The table below lists the work function, surface energy and density of states near the Fermi level of 10 films with (11-20) faces, all calculated with PBEsol in PySCF.

```
crystal,crystal structure,film,work function (eV),surface energy (J/m²),DOS within 0.2 eV of the Fermi level (states/eV per atom)
Bi(11-20),R-3m,18.1 Å,4.222,0.6,0.38
TaAs(11-20),WC type,11.8 Å,4.409,2.3,0.38
AlAg(11-20),R-3m,8.7 Å,4.413,1.0,0.41
AlAu2Sn(11-20),P-6m2,4.1 Å,4.520,0.7,0.40
SnGeSiC(11-20),R3m,5.6 Å,4.688,1.2,0.43
SiGePbC(11-20),P3m1,5.7 Å,4.714,0.9,0.43
SiGe2Pb(11-20),R3m,6.3 Å,4.763,0.6,0.43
CdSnSb2(11-20),P3m1,6.9 Å,4.790,0.4,0.66
NbWMo(11-20),P3m1,11.2 Å,4.807,3.2,0.69
Pt2Te2SeS(11-20),P3m1,7.8 Å,5.046,1.1,0.59
```

Across the table, the work function was generally larger for crystals whose density of states near the Fermi level was higher. The tendency did not hold for AlAg(11-20) and AlAu2Sn(11-20). Although the density of states near the Fermi level of AlAg(11-20) was higher (0.41 states/eV per atom, compared with 0.40 states/eV per atom), its work function came out smaller (4.413 eV, compared with 4.520 eV).